Effective hole mass, band gap and effective electron mass of crystals of space group Pm-3m that contain chlorine

We report here the effective hole mass, band gap and effective electron mass of 9 crystals of space group Pm-3m that contain chlorine, as calculated at the PBE level in VASP 6.6.1.

```
crystal    hole mass (mₑ)  band gap (eV)  electron mass (mₑ)
Ag4I3Cl              0.41          0.365               0.299
Ca3PCl3              0.45          1.846               0.466
K3TlCl4              0.46          3.452               0.521
Na4I3Cl              0.88          3.789               0.306
K4I3Cl               1.20          4.028               0.369
Na4Br3Cl             1.11          4.274               0.342
CsRb3ICl3            1.47          4.379               0.413
Ba3CaCl8             1.20          4.751               0.592
Li4Br3Cl             1.17          5.203               0.377
```

The largest band gap in the table is that of Li4Br3Cl (5.203 eV), and the smallest is that of Ag4I3Cl (0.365 eV). In general, the effective hole mass tends to be larger where the band gap is larger. The comparison of Li4Br3Cl with CsRb3ICl3 runs counter to this trend. Although Li4Br3Cl has the larger band gap of the two (5.203 eV against 4.379 eV), its effective hole mass is smaller (1.17 mₑ against 1.47 mₑ).

The band gaps obtained with PBE generally underestimate those found by experiment.